The band gaps given here for 9 crystals that contain lanthanum are calculated values, obtained with PW91 in FLEUR MaX-R8.1. Relaxation of the crystal structures had been carried out with PBE before these calculations. The mean atomic mass follows from the composition and is therefore not a calculated result.

| crystal | mean atomic mass (u) | band gap (eV) |
|---|---|---|
| La2LuTaO7 (Cmmm) | 67.8 | 3.0 |
| La3AlC (Pm-3m) | 91.1 | 0.0 |
| LaAu2Si2 (I4/mmm) | 117.8 | 0.0 |
| LaS (rock salt) | 85.5 | 0.0 |
| LaNi2 (cubic Laves) | 85.4 | 0.0 |
| BaLaGaO4 (I4mm) | 58.6 | 3.1 |
| LaAuO2 (R-3m) | 92.0 | 2.6 |
| LaLuO3 (P3m1) | 72.4 | 4.1 |
| La2O3 (P-3m1) | 65.2 | 3.8 |

- The 5 crystals that contain oxygen have a mean band gap of 3.3 eV, against 0.0 eV for the remaining ones.
- A larger band gap is in general accompanied by a lower mean atomic mass.
- One departure is seen for LaAuO2, whose band gap of 2.6 eV is larger than the 0.0 eV of LaNi2, while its mean atomic mass of 92.0 u is higher than the 85.4 u of LaNi2.